## Computed maximum gap near the Fermi level and maximum atomic spin moment of point defects in crystals that contain hafnium

Calculations with PBEsol in SIESTA 5.4.2 supplied the maximum gap near the Fermi level and maximum atomic spin moment of the 12 point defects in crystals that contain hafnium shown in the table. The geometries used here come from an earlier relaxation with r2SCAN.

| crystal | crystal structure | defect | max. gap near the Fermi level (eV) | max. spin moment of an atom (μB) |
|---|---|---|---|---|
| ZrHf3O8 | Amm2 | Hf vacancy (site 1 of 2), cell of 23 atoms | 2.9 | 0.7 |
| ZrHfO4 | I-4m2 | Zr vacancy, cell of 29 atoms | 3.4 | 0.7 |
| HfSiSn2O8 | Immm | Sn vacancy, cell of 23 atoms | 1.4 | 0.5 |
| HfWO5 | Cc | Ta-doped, cell of 28 atoms | 2.3 | 0.5 |
| HfO2 | Pbca | P-doped, cell of 48 atoms | 2.2 | 0.5 |
| HfPbO3 | R3c | Al-doped, cell of 30 atoms | 2.0 | 0.4 |
| HfSiO4 | I4_1/amd | Br-doped, cell of 36 atoms | 2.5 | 0.4 |
| Hf2N2O | C2/m | 8.33% C | 1.0 | 0.3 |
| ZrHfGe2O8 | I-4 | Sb-doped, cell of 24 atoms | 2.1 | 0.3 |
| La4Zr3HfO14 | R-3m | F-doped, cell of 44 atoms | 2.8 | 0.2 |
| Sr2HfSnO6 | I4/m | In-doped, cell of 40 atoms | 3.9 | 0.1 |
| Zr3HfO8 | P-42m | 16.7% Y | 4.0 | 0.1 |

Among the crystals listed, Zr3HfO8 with 16.7% Y has the largest maximum gap near the Fermi level, at 4.0 eV, and Hf2N2O with 8.33% C the smallest maximum gap near the Fermi level, at 1.0 eV. In these crystals, the maximum atomic spin moment and the maximum gap near the Fermi level do not appear to be related in any clear way. Of the entries, 5 contain zirconium. Their maximum gap near the Fermi level averages 3.0 eV, against 2.2 eV for the others.